## Worked example: band gaps of crystals that contain sodium

The band gaps of 13 crystals that contain sodium appear in the table that follows. They come from calculations with r2SCAN, carried out in VASP. It should be borne in mind that the atomic positions and cell shapes come from a prior relaxation with PBEsol. The mean atomic mass column is obtained from the formula alone, not from the computed results.

| crystal | structure | band gap (eV) | mean atomic mass (u) |
|---|---|---|---|
| Na2Mg2CO | R3m | 0.000 | 20 |
| NaAuTe4 | P2/c | 0.405 | 122 |
| NaBiTe2 | R3m | 1.052 | 122 |
| Na6S5O | P3 | 1.339 | 26 |
| NaInSe2 | R-3m | 1.518 | 74 |
| NaMgAs | P4/nmm | 1.712 | 41 |
| Na2TaNbO6 | R-3 | 2.775 | 42 |
| NaNiF3 | Cmcm | 3.061 | 28 |
| NaTaO3 | Pnma | 3.165 | 50 |
| NaLuHf2O6 | Pmm2 | 3.809 | 65 |
| NaIO3 | P2_13 | 4.204 | 40 |
| Na2SeO3 | P321 | 4.449 | 29 |
| CsNaSnF6 | P3m1 | 6.176 | 43 |

Setting the mean atomic mass against the band gap, we find no consistent pattern in these crystals. At one end of the range of band gaps stands CsNaSnF6, with 6.176 eV. At the other end is Na2Mg2CO, with 0.000 eV.

Calculations of this kind do not show whether all of these crystals can be made, and some of them exist only on paper.